Here we look at 11 films that contain platinum. For each one, SevenNet-l3i5 calculations in SevenNet 0.13.0 gave the surface energy and mean nearest-neighbour distance shown in the table.

| crystal | crystal structure | film | surface energy (J/m²) | mean nearest-neighbour distance (Å) |
|---|---|---|---|---|
| NiPtSi2(010) | Pmc2_1 | 11.7 Å | 1.824 | 2.307 |
| CoNiPt(11-20) | P3m1 | 4.0 Å | 2.050 | 2.375 |
| CoCuPt(11-20) | P3m1 | 4.0 Å | 1.891 | 2.376 |
| Fe4CoPt5(110) | P4/mmm | 3.8 Å | 1.098 | 2.396 |
| Cu2Pt(11-20) | CdI2 type | 6.7 Å | 1.853 | 2.482 |
| PtRu2(010) | Immm | 3.8 Å | 1.856 | 2.505 |
| CoCuPt2(110) | Pmmm | 8.6 Å | 1.614 | 2.536 |
| Pt3Te4Se2(010) | Cm | 6.0 Å | 0.550 | 2.550 |
| AlPt(110) | CsCl type | 8.7 Å | 0.862 | 2.603 |
| PtRh(10-10) | R-3m | 6.3 Å | 1.314 | 2.607 |
| Au3Pt(111) | Cu3Au type | 9.3 Å | 0.952 | 2.823 |

Among these crystals, NiPtSi2(010) has the smallest mean nearest-neighbour distance (2.307 Å) and Au3Pt(111) the largest (2.823 Å). In most cases a crystal with a larger mean nearest-neighbour distance than another has a lower surface energy. Not every pair follows this. For CoCuPt(11-20) and NiPtSi2(010) the mean nearest-neighbour distance is 2.376 Å and 2.307 Å, and the surface energy is 1.891 J/m² and 1.824 J/m², so CoCuPt(11-20) has the larger mean nearest-neighbour distance but the higher surface energy. PtRu2(010) is another exception: its mean nearest-neighbour distance is larger than that of Fe4CoPt5(110) (2.505 Å against 2.396 Å), yet its surface energy is higher (1.856 J/m² against 1.098 J/m²).